### Minimum direct gap, surface energy and ionisation energy of films with (001) faces that contain oxygen

This table gives minimum direct gap, surface energy and ionisation energy for 21 films with (001) faces that contain oxygen. Calculations done in the unnamed plane-wave code at the PBEsol level.

\begin{tabular}{lrrrrr}
\hline
crystal & crystal structure & film & minimum direct gap (eV) & surface energy (J/m²) & ionisation energy (eV) \\
\hline
SiO2(001) & P4\_12\_12 & 21.1 Å & 3.86 & 2.0 & 8.08 \\
ZnMoO4(001) & P2/c & 4.9 Å & 3.24 & 0.5 & 7.84 \\
ScVO4(001) & I4\_1/a & 7.9 Å & 2.47 & 0.6 & 7.78 \\
ZnSnO3(001) & C2/m & 17.6 Å & 1.40 & 0.7 & 7.72 \\
SnO2(001) & Pbcn & 5.2 Å & 1.00 & 1.4 & 7.39 \\
TaGaO4(001) & P2/c & 5.0 Å & 2.93 & 1.3 & 7.04 \\
TaAlO4(001) & C2/m & 12.3 Å & 4.01 & 0.9 & 6.89 \\
GaInO3(001) & C2/m & 5.9 Å & 0.80 & 1.2 & 6.66 \\
LiNbO3(001) & C2/c & 4.9 Å & 3.06 & 1.6 & 6.32 \\
TiSiO4(001) & P2\_1 & 4.8 Å & 1.05 & 1.3 & 6.28 \\
Ag2SeO4(001) & Fddd & 15.7 Å & 0.45 & 0.4 & 6.20 \\
ZrO2(001) & Pnma & 14.5 Å & 3.90 & 0.8 & 6.20 \\
AuO(001) & C2/c & 5.1 Å & 0.26 & 1.0 & 6.18 \\
CdO(001) & P4\_2/mnm & 3.6 Å & 1.39 & 0.8 & 6.12 \\
HfTiO4(001) & P2/c & 10.1 Å & 2.24 & 1.2 & 6.09 \\
LaBiO4(001) & C2/c & 8.3 Å & 0.78 & 1.0 & 5.80 \\
Li2HIO(001) & Pnma & 9.7 Å & 3.84 & 0.2 & 5.79 \\
GaBiO3(001) & Pcca & 19.8 Å & 1.90 & 1.3 & 4.89 \\
Na2Be2O3(001) & P2\_1/c & 7.4 Å & 3.13 & 0.8 & 4.67 \\
Mg5Zn2O7(001) & C2/m & 13.2 Å & 2.69 & 1.5 & 4.53 \\
Li2O(001) & Pnma & 11.7 Å & 2.75 & 0.7 & 3.83 \\
\hline
\end{tabular}

For minimum direct gap, TaAlO4(001) is at the top with 4.01 eV and AuO(001) at the bottom with 0.26 eV. Minimum direct gap shows no clear dependence on ionisation energy in these rows.

ZnMoO4(001) and ZnSnO3(001) have nearly the same ionisation energy (7.84 eV and 7.72 eV). Their minimum direct gaps differ clearly: 3.24 eV and 1.40 eV. 3 crystals contain lithium. Their mean minimum direct gap is 3.22 eV. The others average 2.08 eV.